## Band gaps of crystals that contain oxygen

For 14 crystals that contain oxygen, the band gaps were computed at the HSE03 level in VASP and are listed here. We did not relax the structures again. They had been relaxed earlier with r2SCAN. Unlike the other columns, the mean atomic mass followed directly from the formula.

| crystal | structure | band gap (eV) | mean atomic mass (u) |
|---|---|---|---|
| NaNiO2 | C2/m | 1.583 | 28.42 |
| Mg2Cd3O5 | Imm2 | 1.681 | 46.58 |
| Li2NbBiO6 | Fm-3m | 2.210 | 41.18 |
| SrTi2SnO6 | P4/mmm | 2.343 | 39.81 |
| Sr2TiO4 | I4/mmm | 3.173 | 41.01 |
| HfTiPb2O6 | I4mm | 3.232 | 73.68 |
| K3NaTe2O8 | P-3m1 | 4.154 | 37.39 |
| ZrHf2TiO8 | C222 | 4.281 | 52.01 |
| Zr2HfTiO8 | P1 | 4.512 | 44.73 |
| BaCaZr2O6 | Amm2 | 4.641 | 45.59 |
| BaCaHf2O6 | Amm2 | 4.982 | 63.04 |
| CaZrO3 | I4/mcm | 5.085 | 35.86 |
| Sc2Si2O7 | Fd-3m | 5.364 | 23.46 |
| LuScTa2O8 | P2 | 5.494 | 59.15 |

In this table, the mean atomic mass and the band gap showed no clear relation to each other. LuScTa2O8 came out with the largest band gap, 5.494 eV, while NaNiO2 had the smallest band gap, 1.583 eV. Averaged over the 3 crystals that contain calcium, the band gap was 4.903 eV. For the remaining crystals the mean was 3.457 eV.